## Project table of elemental crystals with density and volume per atom

We ran revPBE+D3(BJ) calculations in VASP on 6 elemental crystals and collected their density and volume per atom in the table below.

```
crystal  structure  density (g/cm³)  volume per atom (Å³)
Se             bcc              6.9                 19.02
Au             bcc             19.2                 17.02
Re        P6_3/mmc             21.3                 14.52
Ge         diamond              5.3                 22.86
Sn             bcc              7.7                 25.71
Hf             fcc             13.7                 21.60
```

If you sort by density, you will see the volume per atom fall as the density rises for most of the crystals, though not for every one. For Sn and Se the rule breaks down. The density is 7.7 g/cm³ for Sn and 6.9 g/cm³ for Se, while the volume per atom is 25.71 Å³ for Sn and 19.02 Å³ for Se, so the volume per atom of Sn is larger. For Sn the atoms take up more room than for Se, yet Sn is denser. The reason is that its atoms are heavier on average, 119 u compared with 79 u, and density is mean atomic mass over volume per atom. Of all the entries, Sn has the largest volume per atom, at 25.71 Å³, and Re has the smallest, at 14.52 Å³.